Crystals of space group P-31m that contain oxygen: maximum atomic spin moment, volume per atom and lattice parameter c

For 12 crystals of space group P-31m that contain oxygen the table gives maximum atomic spin moment, volume per atom and lattice parameter c. The numbers were calculated with PBE+U, run in VASP.

| crystal | max. spin moment of an atom (μB) | volume per atom (Å³) | c (Å) |
|---|---|---|---|
| Ni3Ag2Pb2O6 | 1.5 | 15.50 | 6.12 |
| Na5V2O6 | 1.3 | 13.24 | 6.41 |
| V2Ag5O6 | 1.1 | 13.20 | 6.56 |
| K2Ni2Si2O7 | 1.8 | 11.55 | 6.61 |
| Rb2Ni2Si2O7 | 1.8 | 12.08 | 6.69 |
| K2Ni4O7 | 2.0 | 11.99 | 6.78 |
| Cs2Ni2Si2O7 | 1.8 | 13.02 | 6.79 |
| Cs2Co2Ge2O7 | 2.8 | 14.13 | 7.04 |
| K2Mn4O7 | 4.5 | 13.10 | 7.09 |
| Cs2Mn2Ge2O7 | 4.6 | 14.91 | 7.14 |
| Rb2V4O7 | 1.9 | 13.77 | 7.17 |
| Cs2Cr2In2O7 | 3.0 | 15.22 | 7.40 |

Crystals with a larger maximum atomic spin moment tend to have a larger lattice parameter c as well, though not in every case. The trend fails for Ni3Ag2Pb2O6 and V2Ag5O6. Ni3Ag2Pb2O6 leads in maximum atomic spin moment, 1.5 μB to 1.1 μB, and yet its lattice parameter c of 6.12 Å is smaller than the 6.56 Å of V2Ag5O6.

Calculations like these do not tell us whether all of these crystals can actually be made. Some of them exist only on paper.